### Point defects in crystals that contain zinc: distance to the site's neighbours, change in volume per atom and maximum gap near the Fermi level

The table below lists the distance to the site's neighbours, change in volume per atom and maximum gap near the Fermi level of 9 point defects in crystals that contain zinc, all calculated with PBEsol in VASP.

```
crystal     crystal structure                                                             defect  mean distance to neighbours (Å)  change in volume (%)  max. gap near the Fermi level (eV)
ZnSnSe2                    Pm                                         Au-doped, cell of 32 atoms                            3.187                -1.210                               0.256
MgZnCdO3                 P3m1                                         Ga-doped, cell of 24 atoms                            2.059                 0.989                               0.784
Mg2Zn2CdO5                 Cm                                                              25% Y                            2.139                 5.132                               1.080
MgZn2O3                Cmc2_1                                                            5.56% N                            1.989                 0.373                               1.135
Zn2SeS                  P-4m2  Cl-doped, +2% biaxial strain in the (001) plane, cell of 32 atoms                            2.582                 1.205                               1.398
Mg7ZnO8                  P2/m                                          P-doped, cell of 32 atoms                            2.329                 6.720                               1.426
Mg4ZnO5                  C2/m                                         Ag-doped, cell of 30 atoms                            2.253                 2.505                               1.726
Zn2SiO4                 I-42d                                         In-doped, cell of 28 atoms                            2.037                 4.915                               2.091
Li2ZnCdF6                  R3                                         Pb-doped, cell of 40 atoms                            2.340                 7.976                               3.354
```

The maximum gap near the Fermi level and the change in volume per atom mostly go up together in this table: a larger maximum gap near the Fermi level usually comes with a larger change in volume per atom. Not all crystals follow this pattern. The maximum gap near the Fermi level is larger for Cl-doped Zn2SeS (1.398 eV) than for Mg2Zn2CdO5 with 25% Y (1.080 eV), whereas the change in volume per atom of Cl-doped Zn2SeS (1.205 %) is smaller than that of Mg2Zn2CdO5 with 25% Y (5.132 %). Of all the crystals in the table, Pb-doped Li2ZnCdF6 has the largest maximum gap near the Fermi level at 3.354 eV, while Au-doped ZnSnSe2 has the smallest maximum gap near the Fermi level at 0.256 eV.